## Crystals that contain gallium compared by density and mean nearest-neighbour distance

The rows hold 8 crystals that contain gallium. Their density and mean nearest-neighbour distance are calculated values, obtained with PBEsol in GPAW. The mean atomic mass was not computed. It is read off the chemical formula.

```
crystal,structure,density (g/cm³),mean atomic mass (u),mean nearest-neighbour distance (Å)
Li4GaH4,I4/m,1.937,11.28,1.962
AlGaSe3,R-3c,5.131,66.72,2.407
AlGa3In2Sb2As4,C2,5.263,84.08,2.540
La2Al2GaAs,Imm2,5.694,79.40,2.732
GaAlN2,R-3m,5.772,31.18,2.062
Al2GaNi2,P3m1,5.920,48.21,2.419
GaIn2TlTe4,I222,7.073,126.77,2.882
Ga2InBi3,P3m1,7.251,146.87,2.765
```

The mean nearest-neighbour distance of GaIn2TlTe4 is the largest here, at 2.882 Å. That of Li4GaH4 is the smallest, at 1.962 Å. Crystals with a larger mean nearest-neighbour distance tend to have a higher mean atomic mass. La2Al2GaAs breaks the tendency. With 2.732 Å, its mean nearest-neighbour distance is larger than the 2.540 Å of AlGa3In2Sb2As4. Its mean atomic mass of 79.40 u is lower than the 84.08 u of AlGa3In2Sb2As4.